# Films with (100) faces: mean nearest-neighbour distance and surface energy

PET-OMat-S calculations in UPET 0.3.1 gave the mean nearest-neighbour distance and surface energy listed here for 11 films with (100) faces.

```
crystal        crystal structure    film  mean nearest-neighbour distance (Å)  surface energy (J/m²)
TiCrO4(100)               Pmn2_1   4.4 Å                                 1.76                  1.182
YCo2Ge2(100)              I4/mmm   5.9 Å                                 2.43                  1.696
FeNi(100)                     C2   8.1 Å                                 2.46                  2.023
Co5Ru(100)                  C2/m  12.2 Å                                 2.48                  2.175
GaInAs2(100)              Pmn2_1   4.2 Å                                 2.49                  0.391
TaWMo(100)                  Fmm2   4.8 Å                                 2.57                  3.252
Cu3Ge(100)                  Pmmn   8.3 Å                                 2.58                  0.948
AlGa4Sb5(100)               Imm2   4.4 Å                                 2.64                  0.395
Mg4ZnPd(100)                C2/m   5.0 Å                                 2.77                  0.642
Pb2SeS(100)               P4/nmm   4.2 Å                                 2.80                  0.173
ZrMoTe8(100)                P422  13.1 Å                                 2.87                  0.110
```

ZrMoTe8(100) has the largest mean nearest-neighbour distance in the table, 2.87 Å, and TiCrO4(100) the smallest, 1.76 Å. Broadly, surface energy and mean nearest-neighbour distance run opposite, so a higher surface energy usually means a smaller mean nearest-neighbour distance. TaWMo(100) goes against this: its surface energy is higher than that of TiCrO4(100) (3.252 J/m² against 1.182 J/m²), yet its mean nearest-neighbour distance is larger (2.57 Å against 1.76 Å).